Here we give the band gap and mean nearest-neighbour distance for 10 crystals of space group P3m1 that contain sulfur. These are calculated values, obtained with r2SCAN in VASP.

```
crystal	band gap (eV)	mean nearest-neighbour distance (Å)
MgZn3SeS3	2.41	2.36
Zn4Se3S	1.97	2.41
AgGaS2	1.21	2.44
BeCd5Se3S3	1.23	2.48
Mg3Se2S	3.37	2.51
MgHg7Se2S6	0.00	2.56
Hg4SeS3	0.00	2.59
Hg4Se3S	0.00	2.64
Mg2HgTe2S	1.07	2.67
Ca3SiS	1.07	2.89
```

There is a general trend for the mean nearest-neighbour distance to fall as the band gap rises, although it does not hold for every crystal. Compare Mg2HgTe2S and MgHg7Se2S6. The band gap of Mg2HgTe2S (1.07 eV) is larger than that of MgHg7Se2S6 (0.00 eV), but the mean nearest-neighbour distance of Mg2HgTe2S (2.67 Å) is larger than that of MgHg7Se2S6 (2.56 Å). Of all the crystals in the table, Ca3SiS has the largest mean nearest-neighbour distance (2.89 Å) and MgZn3SeS3 has the smallest mean nearest-neighbour distance (2.36 Å).